Runs in VASP 6.6.1 with PBEsol gave the Grüneisen parameter, isotopically pure lattice thermal conductivity at 300 K and Young's modulus of the 6 crystals with the half-Heusler structure that contain tin listed in the table. The mean atomic mass in the table was not calculated in these runs. It follows from the formula.

| crystal | mean atomic mass (u) | Grüneisen parameter at 300 K | lattice thermal conductivity at 300 K, single isotopes (W/(m K)) | Young's modulus (GPa) |
|---|---|---|---|---|
| ScAuSn | 120 | 1.685 | 11.35 | 127 |
| HfNiSn | 119 | 1.558 | 19.46 | 211 |
| ZrNiSn | 90 | 1.564 | 18.50 | 200 |
| TiPtSn | 121 | 1.647 | 19.35 | 161 |
| HfPdSn | 135 | 1.648 | 16.10 | 166 |
| ZrPdSn | 105 | 1.645 | 16.48 | 160 |

Crystals with a larger Grüneisen parameter mostly had a lower isotopically pure lattice thermal conductivity at 300 K. TiPtSn and ZrNiSn were one exception. Although TiPtSn had the larger Grüneisen parameter (1.647, against 1.564 for ZrNiSn), its isotopically pure lattice thermal conductivity at 300 K of 19.35 W/(m K) was higher than the 18.50 W/(m K) of ZrNiSn. At the top of the range for isotopically pure lattice thermal conductivity at 300 K stood HfNiSn with 19.46 W/(m K), and at the bottom stood ScAuSn with 11.35 W/(m K).